Here are 7 crystals that contain nickel. Their mean nearest-neighbour distance and maximum zone-centre phonon frequency without LO shift were calculated with MACE-MPA-0 in MACE.

| crystal | structure | mean nearest-neighbour distance (Å) | max. phonon at Γ, no LO shift (cm⁻¹) |
|---|---|---|---|
| ZnNiPd2 | P4/mmm | 2.6231 | 209.2 |
| NiCuPt | P3m1 | 2.5481 | 241.4 |
| CoNiGe4 | P4/nmm | 2.4592 | 225.4 |
| Nb2NiPtSi2 | P2_1/m | 2.4390 | 367.4 |
| Zr3Co2Ni2Si5 | Pmm2 | 2.4307 | 325.6 |
| MnCoNi6 | R-3m | 2.4301 | 237.3 |
| InNi3N | Pm-3m | 2.1016 | 448.2 |

InNi3N has the highest maximum zone-centre phonon frequency without LO shift (448.2 cm⁻¹), ZnNiPd2 the lowest (209.2 cm⁻¹). Crystals with a larger mean nearest-neighbour distance mostly have a lower maximum zone-centre phonon frequency without LO shift. One exception is Nb2NiPtSi2. Its mean nearest-neighbour distance is larger than that of MnCoNi6 (2.4390 Å vs 2.4301 Å), but its maximum zone-centre phonon frequency without LO shift is higher (367.4 cm⁻¹ vs 237.3 cm⁻¹). With almost equal mean nearest-neighbour distance (2.4592 Å and 2.4390 Å), CoNiGe4 and Nb2NiPtSi2 still differ clearly in maximum zone-centre phonon frequency without LO shift (225.4 cm⁻¹ and 367.4 cm⁻¹).